Calculations with PET-OMat-S in UPET 0.3.1 gave the density, lattice parameter c and mean nearest-neighbour distance of 8 crystals of space group I4/mcm that contain cobalt. The table shows the results. The mean atomic mass comes from the chemical formula, not from the calculations.

| crystal | mean atomic mass (u) | density (g/cm³) | c (Å) | mean nearest-neighbour distance (Å) |
|---|---|---|---|---|
| CoPb2 | 157.78 | 12.022 | 5.711 | 2.883 |
| Ta2Co | 140.28 | 14.985 | 4.980 | 2.572 |
| Co2Ir | 103.36 | 12.637 | 5.040 | 2.335 |
| CoSn2 | 98.78 | 8.825 | 5.473 | 2.742 |
| CoMo2 | 83.61 | 9.927 | 4.766 | 2.490 |
| Co2Pd | 74.76 | 9.041 | 5.091 | 2.299 |
| CoGe2 | 68.06 | 7.959 | 5.100 | 2.520 |
| Sc2Co | 49.62 | 4.402 | 5.655 | 2.716 |

There is a trend between the mean nearest-neighbour distance and the lattice parameter c. Crystals with a larger mean nearest-neighbour distance mostly show a larger lattice parameter c. Ta2Co and Co2Pd go against this trend. Ta2Co has the larger mean nearest-neighbour distance of the two, 2.572 Å against 2.299 Å. Yet its lattice parameter c is smaller: 4.980 Å against 5.091 Å.

Along CoGe2 2.520 Å, CoSn2 2.742 Å, CoPb2 2.883 Å, only one element is replaced, each time by the next one down its group. Each step raises the mean nearest-neighbour distance. The mean nearest-neighbour distance ranges from 2.299 Å for Co2Pd to 2.883 Å for CoPb2.